The table lists 14 crystals that contain iodine together with their density and volume per atom. All values were calculated with PBE in the unnamed code. Volumes from PBE tend to be a little larger than measured ones. As a result, the densities come out slightly low.

```
crystal   structure  density (g/cm³)  volume per atom (Å³)
Na4I          Pm-3m              1.6                  44.7
K4I3Br        Pm-3m              2.9                  44.4
KI            P-3m1              3.0                  46.6
MgI2            P-1              3.0                  51.6
LiGaI2         P4mm              3.2                  42.9
Ga3I2         P-6m2              3.4                  45.6
InAg2I3      P6/mmm              3.4                  57.4
Sr2I          P-3m1              3.6                  45.8
Ag2I3         P-3m1              6.0                  33.0
CdI       CsCl type              6.3                  31.3
Tl3I2         P-3m1              6.8                  42.5
Fe2I         P6/mmm              7.2                  18.4
Au2I3         P-3m1              7.7                  33.2
Ta3Bi2I3      P-3m1              9.2                  30.2
```

There is a general trend between the density and the volume per atom. It is not strict, but a higher density mostly means a smaller volume per atom. An exception to the trend: InAg2I3 has a higher density than Na4I (3.4 g/cm³ against 1.6 g/cm³), but a larger volume per atom (57.4 Å³ against 44.7 Å³). InAg2I3 has the larger volume per atom. Even so, InAg2I3 is denser than Na4I. The reason is that its atoms are heavier on average, 119 u against 44 u. Density is mean atomic mass divided by volume per atom, and here the mass wins. Next, compare Sr2I with K4I3Br. This comparison also goes against the tendency. The density is 3.6 g/cm³ for Sr2I and 2.9 g/cm³ for K4I3Br, so the density of Sr2I is higher. The volume per atom is 45.8 Å³ for Sr2I and 44.4 Å³ for K4I3Br. Thus the volume per atom of Sr2I is larger than that of K4I3Br. The atoms of Sr2I are heavier on average, 101 u against 77 u for K4I3Br. This is why Sr2I is the denser crystal. Its larger volume per atom is not enough to change that. Density depends only on these two quantities. The density ranges from 1.6 g/cm³ for Na4I to 9.2 g/cm³ for Ta3Bi2I3. So Ta3Bi2I3 has the highest value, and Na4I has the lowest.